# Calculated surface energy, mean nearest-neighbour distance, net spin moment per atom and work function for films with (0001) faces

This table covers 13 films with (0001) faces and gives surface energy, mean nearest-neighbour distance, net spin moment per atom and work function for each. The values come from PBEsol calculations run in Quantum ESPRESSO.

| crystal | crystal structure | film | surface energy (J/m²) | mean nearest-neighbour distance (Å) | net moment per atom (μB) | work function (eV) |
|---|---|---|---|---|---|---|
| CrSn2(0001) | P6_422 | 12.4 Å | 0.58 | 2.83 | 1.011 | 4.185 |
| TiCoO3(0001) | R-3 | 9.2 Å | 0.90 | 1.88 | 0.600 | 4.780 |
| Fe2O3(0001) | R-3c | 6.6 Å | 1.35 | 1.83 | 0.933 | 4.035 |
| NiPt2(0001) | CdI2 type | 19.4 Å | 1.42 | 2.58 | 0.501 | 5.525 |
| TiNiO3(0001) | R-3 | 18.1 Å | 1.49 | 1.89 | 0.389 | 6.710 |
| Fe3Sn(0001) | P6_3/mmc | 8.5 Å | 1.70 | 2.51 | 1.738 | 4.664 |
| VAlO3(0001) | R-3 | 13.6 Å | 1.71 | 1.87 | 0.400 | 3.449 |
| LiFe6Ge4(0001) | R-3m | 6.4 Å | 1.76 | 2.46 | 1.028 | 4.886 |
| CoNi2(0001) | P-3m1 | 6.0 Å | 2.20 | 2.42 | 1.067 | 4.978 |
| Ni(0001) | hcp | 12.1 Å | 2.24 | 2.44 | 0.649 | 5.249 |
| Al2Ni9Ge(0001) | P-3m1 | 6.1 Å | 2.26 | 2.45 | 0.132 | 4.966 |
| VSi2(0001) | P6_222 | 10.5 Å | 2.43 | 2.46 | 0.180 | 4.213 |
| Co3Ru(0001) | P6_3/mmc | 4.0 Å | 2.58 | 2.41 | 1.352 | 5.124 |

Mean nearest-neighbour distance and net spin moment per atom show no clear relation in this table. In mean nearest-neighbour distance, CoNi2(0001) and Al2Ni9Ge(0001) are close, at 2.42 Å and 2.45 Å. In net spin moment per atom they are far apart, at 1.067 μB and 0.132 μB. Split the table. The 3 crystals that contain iron average 1.233 μB in net spin moment per atom, the remaining ones 0.628 μB. At the top for net spin moment per atom stands Fe3Sn(0001), with 1.738 μB. At the bottom stands Al2Ni9Ge(0001), with 0.132 μB.